The table below lists the substitution energy, distance to the site's neighbours and change in volume per atom of 15 point defects in crystals that contain titanium, calculated with SevenNet-l3i5 in SevenNet 0.13.0.

| crystal | crystal structure | defect | substitution energy (eV) | mean distance to neighbours (Å) | change in volume (%) |
|---|---|---|---|---|---|
| SrTiO3 | cubic perovskite | Nb-doped, cell of 40 atoms | 1.60 | 1.9964 | 1.57 |
| TiAl2 | I4_1/amd | Si-doped, cell of 24 atoms | -0.15 | 2.8211 | -1.05 |
| TiGa5Co | P4/mmm | W-doped, cell of 28 atoms | 2.30 | 2.8605 | -0.51 |
| Ti | hcp | Fe-doped, cell of 36 atoms | -0.20 | 2.7699 | -1.11 |
| TiO2 | Fd-3m | Ge-doped, cell of 24 atoms | 4.14 | 1.7514 | -1.73 |
| ScTiN2 | Pmmn | Zr-doped, cell of 32 atoms | 0.25 | 2.2262 | 1.76 |
| TiCoSi | P-62m | Ga-doped, cell of 27 atoms | 1.21 | 2.5423 | 0.65 |
| KLaTi2O6 | P4/mmm | Cl-doped, cell of 40 atoms | 2.85 | 2.3254 | 3.21 |
| Ba2ZrTiO6 | P4mm | F-doped, cell of 40 atoms | -0.91 | 2.2804 | -0.06 |
| TiIrO4 | Pmmm | F-doped, cell of 24 atoms | -0.80 | 2.0814 | 0.92 |
| TiSi2 | Fddd | In-doped, +2.4% biaxial strain in the (001) plane, cell of 36 atoms | 1.32 | 2.8112 | 1.16 |
| HfTi7Si8 | Pm | V-doped, cell of 32 atoms | 0.72 | 2.5980 | -0.65 |
| TiAlNi2 | Heusler | Si-doped, cell of 32 atoms | -0.01 | 2.4513 | -0.94 |
| HfTiN | Cmmm | Fe-doped, cell of 24 atoms | 2.36 | 2.0983 | -1.46 |
| TiCr2 | cubic Laves | Ta-doped, cell of 24 atoms | 0.15 | 2.8911 | 0.70 |

Among these crystals, Cl-doped KLaTi2O6 shows the largest change in volume per atom (3.21 %), while Ge-doped TiO2 shows the smallest (-1.73 %). A trend linking the change in volume per atom to the distance to the site's neighbours cannot be discerned among these values.

The defects are neutral, and their energies refer to atoms exchanged with the pure elements.